### Calculated mean nearest-neighbour distance and surface energy for films with (010) faces

Below you'll find the mean nearest-neighbour distance and surface energy of 9 films with (010) faces. Everything was calculated in SevenNet at the SevenNet-l3i5 level.

```
crystal	crystal structure	film	mean nearest-neighbour distance (Å)	surface energy (J/m²)
ZrTiSi4(010)	Amm2	7.2 Å	2.51	2.0
TiO2(010)	P2_1/c	9.7 Å	1.88	1.7
NiPdSi2(010)	P2_1/m	6.8 Å	2.30	1.4
Ni2SiGe(010)	P2_1/m	8.4 Å	2.29	1.4
SiGeO4(010)	Cmmm	12.3 Å	1.81	1.0
TaNbO5(010)	P2_1/m	7.7 Å	1.88	0.6
TaVO5(010)	P2_1/m	5.6 Å	1.79	0.5
Ag2GeTeS2(010)	Imm2	5.9 Å	2.39	0.2
CoAuSe4(010)	P2_1/c	9.0 Å	2.39	0.1
```

Between surface energy and mean nearest-neighbour distance there's no clear relation in this table. Averaged over the 4 crystals that contain silicon, surface energy comes to 1.4 J/m². For all the others it's 0.6 J/m². Of all the crystals listed, ZrTiSi4(010) comes out with the highest surface energy, 2.0 J/m², while CoAuSe4(010) has the lowest, 0.1 J/m².